## Density, mean nearest-neighbour distance and band gap for a set of crystals of space group P2

The table lists density, mean nearest-neighbour distance and band gap for 10 crystals of space group P2. All values were calculated with PBE+D3(BJ) in VASP.

```
crystal     density (g/cm³)  mean nearest-neighbour distance (Å)  band gap (eV)
Ta2AlBiSe8            7.139                                 2.57          0.000
Ta2GaBiSe8            7.152                                 2.54          0.000
Ta2InBiSe8            7.363                                 2.62          0.000
VSbBr8                4.411                                 2.48          0.243
NbSbCl8               2.910                                 2.37          1.476
TiBr2Cl2              3.399                                 2.34          1.697
NbBiCl8               3.361                                 2.40          1.766
LaTaCl8               3.436                                 2.43          2.111
TaBiCl8               3.822                                 2.40          2.305
HfSnCl8               3.522                                 2.39          2.430
```

The 6 crystals that contain chlorine have a mean band gap of 1.964 eV. The others average 0.061 eV. As a tendency, a larger band gap goes with a smaller mean nearest-neighbour distance. The tendency does not hold for LaTaCl8 and NbSbCl8. LaTaCl8 has a larger band gap (2.111 eV vs. 1.476 eV). Its mean nearest-neighbour distance is nonetheless larger (2.43 Å vs. 2.37 Å).

Calculations of this kind do not show whether all of these crystals can be made. Some exist only on paper.